Calculations with r2SCAN+D3(BJ) in VASP provided the density, formation energy and volume per atom of the 10 crystals of space group P-6m2 in the table.

| crystal | density (g/cm³) | formation energy (eV/atom) | volume per atom (Å³) |
|---|---|---|---|
| InB5N6 | 3.117 | 0.34 | 11.2 |
| B4AsN3 | 2.914 | 0.13 | 11.4 |
| ReMo3S8 | 5.670 | -0.89 | 17.8 |
| Re2WS6 | 7.359 | -0.57 | 18.8 |
| HfMo3S8 | 5.321 | -1.14 | 18.8 |
| WSeS | 8.500 | -0.78 | 19.2 |
| TiWSe4 | 7.139 | -0.87 | 21.2 |
| NbMoSe4 | 6.579 | -0.85 | 21.2 |
| WSnSe2S2 | 6.776 | -0.40 | 21.4 |
| VReTe2S2 | 7.145 | -0.34 | 21.6 |

Of the crystals in the table, InB5N6 has the highest formation energy (0.34 eV/atom) and HfMo3S8 the lowest formation energy (-1.14 eV/atom). No clear relation between the volume per atom and the formation energy is apparent in this table. For the 3 crystals that contain molybdenum, the mean formation energy is -0.96 eV/atom. For the remaining crystals it is -0.36 eV/atom.